Below are the density, density of states near the Fermi level and volume per atom of 20 crystals that contain gold. All values come from rSCAN calculations run in VASP 6.6.1.

```json
[
  {"crystal": "Al2Au", "structure": "antifluorite", "density (g/cm³)": 7.69, "DOS within 0.2 eV of the Fermi level (states/eV per atom)": 0.294, "volume per atom (Å³)": 18.06},
  {"crystal": "Li2GaAu", "structure": "F-43m", "density (g/cm³)": 7.91, "DOS within 0.2 eV of the Fermi level (states/eV per atom)": 0.283, "volume per atom (Å³)": 14.72},
  {"crystal": "Ti3AuC", "structure": "Pm-3m", "density (g/cm³)": 8.12, "DOS within 0.2 eV of the Fermi level (states/eV per atom)": 0.437, "volume per atom (Å³)": 14.42},
  {"crystal": "In4CoAu", "structure": "R-3m", "density (g/cm³)": 9.21, "DOS within 0.2 eV of the Fermi level (states/eV per atom)": 0.556, "volume per atom (Å³)": 21.49},
  {"crystal": "La2InAu2Ge", "structure": "P3m1", "density (g/cm³)": 9.41, "DOS within 0.2 eV of the Fermi level (states/eV per atom)": 0.552, "volume per atom (Å³)": 25.26},
  {"crystal": "Li2Cd4AuPt", "structure": "R3m", "density (g/cm³)": 9.95, "DOS within 0.2 eV of the Fermi level (states/eV per atom)": 0.262, "volume per atom (Å³)": 17.85},
  {"crystal": "NdAu2Si2", "structure": "I4/mmm", "density (g/cm³)": 10.35, "DOS within 0.2 eV of the Fermi level (states/eV per atom)": 0.747, "volume per atom (Å³)": 19.06},
  {"crystal": "MgScAu2", "structure": "Heusler", "density (g/cm³)": 10.46, "DOS within 0.2 eV of the Fermi level (states/eV per atom)": 0.484, "volume per atom (Å³)": 18.39},
  {"crystal": "NdAu2Sn2", "structure": "I4/mmm", "density (g/cm³)": 10.51, "DOS within 0.2 eV of the Fermi level (states/eV per atom)": 1.091, "volume per atom (Å³)": 24.50},
  {"crystal": "Cu2Ag3AuSn2", "structure": "Amm2", "density (g/cm³)": 10.55, "DOS within 0.2 eV of the Fermi level (states/eV per atom)": 0.262, "volume per atom (Å³)": 17.41},
  {"crystal": "Nb3Au", "structure": "Pm-3n", "density (g/cm³)": 11.01, "DOS within 0.2 eV of the Fermi level (states/eV per atom)": 1.431, "volume per atom (Å³)": 17.93},
  {"crystal": "AlAu", "structure": "Cmmm", "density (g/cm³)": 11.02, "DOS within 0.2 eV of the Fermi level (states/eV per atom)": 0.197, "volume per atom (Å³)": 16.88},
  {"crystal": "AuSn", "structure": "P4/mmm", "density (g/cm³)": 12.07, "DOS within 0.2 eV of the Fermi level (states/eV per atom)": 0.421, "volume per atom (Å³)": 21.72},
  {"crystal": "Cu3Au", "structure": "Cu3Au type", "density (g/cm³)": 12.32, "DOS within 0.2 eV of the Fermi level (states/eV per atom)": 0.251, "volume per atom (Å³)": 13.06},
  {"crystal": "InAu", "structure": "P4/mmm", "density (g/cm³)": 12.51, "DOS within 0.2 eV of the Fermi level (states/eV per atom)": 0.368, "volume per atom (Å³)": 20.69},
  {"crystal": "Ag3Au", "structure": "Cu3Au type", "density (g/cm³)": 12.52, "DOS within 0.2 eV of the Fermi level (states/eV per atom)": 0.256, "volume per atom (Å³)": 17.27},
  {"crystal": "CoAu2Sn", "structure": "Heusler", "density (g/cm³)": 13.48, "DOS within 0.2 eV of the Fermi level (states/eV per atom)": 0.513, "volume per atom (Å³)": 17.60},
  {"crystal": "AuBi", "structure": "P4/mmm", "density (g/cm³)": 14.22, "DOS within 0.2 eV of the Fermi level (states/eV per atom)": 0.414, "volume per atom (Å³)": 23.69},
  {"crystal": "Au2PdSn", "structure": "Heusler", "density (g/cm³)": 14.29, "DOS within 0.2 eV of the Fermi level (states/eV per atom)": 0.427, "volume per atom (Å³)": 17.98},
  {"crystal": "HfAu", "structure": "P4/nmm", "density (g/cm³)": 16.26, "DOS within 0.2 eV of the Fermi level (states/eV per atom)": 0.462, "volume per atom (Å³)": 19.17}
]
```

Of the crystals in the table, HfAu has the highest density, at 16.26 g/cm³, and Al2Au has the lowest density, at 7.69 g/cm³. Sorting by density does not produce any recognizable order in the density of states near the Fermi level.